Here are 13 crystals that contain rubidium with their band gaps. These values come from LDA calculations run in FLEUR MaX-R8.1. Before these calculations, the structures had been relaxed with a different method, r2SCAN. Keep in mind that the mean atomic mass comes from the formula, not from the calculations.

```
crystal             mean atomic mass (u)  band gap (eV)
Rb2InCuCl6 (Fm-3m)                    56          0.000
Rb2PtI6 (Fm-3m)                      125          0.304
Rb2TeBr6 (Fm-3m)                      86          1.854
RbPbBr3 (Pnma)                       106          2.614
Rb12IBr10Cl (C2/m)                    83          3.386
RbMnBi (P4/nmm)                      116          0.358
RbI (CsCl type)                      106          3.070
Rb3Ag3As2 (R-3m)                      91          1.291
RbKInCuCl6 (F-43m)                    52          0.000
Rb2PbClF6 (Fm-3m)                     53          0.000
CsRbAgBiF6 (F-43m)                    65          2.343
RbCl (rock salt)                      60          4.503
CsRbPtI6 (F-43m)                     131          0.377
```

In this table I can't see any clear relation between band gap and mean atomic mass.

Expect the LDA band gaps to be somewhat smaller than measured ones.